**Outward shift of the neighbours, defect formation energy and maximum shift of a host atom in point defects in crystals that contain sulfur**

The table lists the calculated outward shift of the neighbours, defect formation energy and maximum shift of a host atom of 9 point defects in crystals that contain sulfur, obtained with rev-vdW-DF2 in VASP.

```json
[
  {"crystal": "TiSnSeS3", "crystal structure": "P3m1", "defect": "Ti vacancy (next to 3 S and 3 Se), cell of 35 atoms", "mean outward shift of neighbours (Å)": -0.17, "defect formation energy (eV)": 5.15, "max. shift of a host atom (Å)": 1.017},
  {"crystal": "Sr2Pb2SO3", "crystal structure": "Fmm2", "defect": "S vacancy, cell of 31 atoms", "mean outward shift of neighbours (Å)": -0.19, "defect formation energy (eV)": 3.13, "max. shift of a host atom (Å)": 0.719},
  {"crystal": "TiMo3Se4S4", "crystal structure": "Pmm2", "defect": "Se vacancy (next to 1 Mo and 2 Ti), cell of 23 atoms", "mean outward shift of neighbours (Å)": 0.18, "defect formation energy (eV)": 1.76, "max. shift of a host atom (Å)": 0.331},
  {"crystal": "Mo4TeSe4S3", "crystal structure": "P3m1", "defect": "Se-on-Mo antisite (site 3 of 4), cell of 36 atoms", "mean outward shift of neighbours (Å)": 0.15, "defect formation energy (eV)": 5.11, "max. shift of a host atom (Å)": 0.217},
  {"crystal": "PdS2", "crystal structure": "Pbca", "defect": "S-on-Pd antisite, cell of 24 atoms", "mean outward shift of neighbours (Å)": 0.09, "defect formation energy (eV)": 2.49, "max. shift of a host atom (Å)": 0.134},
  {"crystal": "Pt3Te2Se2S2", "crystal structure": "P3m1", "defect": "Se vacancy (site 2 of 2), cell of 35 atoms", "mean outward shift of neighbours (Å)": -0.03, "defect formation energy (eV)": 1.92, "max. shift of a host atom (Å)": 0.126},
  {"crystal": "Ge2SeS", "crystal structure": "Pmn2_1", "defect": "S-on-Se antisite, cell of 32 atoms", "mean outward shift of neighbours (Å)": -0.09, "defect formation energy (eV)": -0.31, "max. shift of a host atom (Å)": 0.094},
  {"crystal": "BPS4", "crystal structure": "I222", "defect": "P-on-S antisite, +2.4% biaxial strain in the (001) plane, cell of 36 atoms", "mean outward shift of neighbours (Å)": -0.01, "defect formation energy (eV)": 1.83, "max. shift of a host atom (Å)": 0.077},
  {"crystal": "Sn2TeS3", "crystal structure": "P3m1", "defect": "Te-on-Sn antisite (next to 3 S and 3 Te), cell of 24 atoms", "mean outward shift of neighbours (Å)": 0.06, "defect formation energy (eV)": 0.92, "max. shift of a host atom (Å)": 0.065}
]
```

Crystals with a larger maximum shift of a host atom generally have a higher defect formation energy. The Se vacancy in TiMo3Se4S4 departs from this: its maximum shift of a host atom is larger than that of the S-on-Pd antisite in PdS2 (0.331 Å against 0.134 Å), yet its defect formation energy is lower (1.76 eV against 2.49 eV). The defect formation energy ranges from −0.31 eV for the S-on-Se antisite in Ge2SeS to 5.15 eV for the Ti vacancy in TiSnSeS3.

The defects are neutral, and their energies refer to atoms exchanged with the pure elements.